Crystals that contain germanium compared by density and formation energy

Using PET-OMAD-S in UPET, density and formation energy were calculated for 12 crystals that contain germanium, and the table gives the results. Mean atomic masses are taken from the formula and are not results of the calculations.

| crystal | structure | density (g/cm³) | mean atomic mass (u) | formation energy (eV/atom) |
|---|---|---|---|---|
| Ta5Ge3 | I4/mcm | 14.4 | 140.3 | -0.43 |
| TiPt3Si3Ge | Pm | 10.7 | 98.7 | -0.62 |
| GeSn2Se3 | P-3m1 | 6.2 | 91.2 | -0.37 |
| Si2Ge7Sn3 | Cm | 5.1 | 76.7 | 0.07 |
| SiGe7 | Pmn2_1 | 5.0 | 67.1 | 0.01 |
| MgZnGe2As4 | I-4 | 4.7 | 66.8 | -0.17 |
| Ti3NbGe4 | Pmmm | 6.9 | 65.9 | -0.49 |
| Si6GeSn4C | P-4m2 | 4.5 | 60.7 | 0.34 |
| V5Ge3 | I4/mcm | 7.3 | 59.1 | -0.44 |
| Si5GeSn2 | Pmm2 | 4.0 | 56.3 | 0.09 |
| Si4Ge3Sn | Pm-3m | 5.0 | 56.1 | 0.28 |
| Si3Ge2C | P3m1 | 3.9 | 40.3 | 0.29 |

With 0.34 eV/atom, Si6GeSn4C has the highest formation energy in the table, while TiPt3Si3Ge has the lowest, -0.62 eV/atom. As a rule, a higher density goes with a lower formation energy in this table.

Compare Ta5Ge3 with Ti3NbGe4: Ta5Ge3 has the higher density, 14.4 g/cm³ against 6.9 g/cm³, and still its formation energy (-0.43 eV/atom) is higher than that of Ti3NbGe4 (-0.49 eV/atom). Comparing Si2Ge7Sn3 with MgZnGe2As4 gives a further exception: the density is higher for Si2Ge7Sn3 (5.1 g/cm³) than for MgZnGe2As4 (4.7 g/cm³), but the formation energy is higher for Si2Ge7Sn3 (0.07 eV/atom) than for MgZnGe2As4 (-0.17 eV/atom). A mean formation energy of 0.07 eV/atom belongs to the 7 crystals that contain silicon. For the remaining crystals it is -0.38 eV/atom.

Not all of these crystals are known to exist outside calculations. Results of this kind do not show which ones can be made.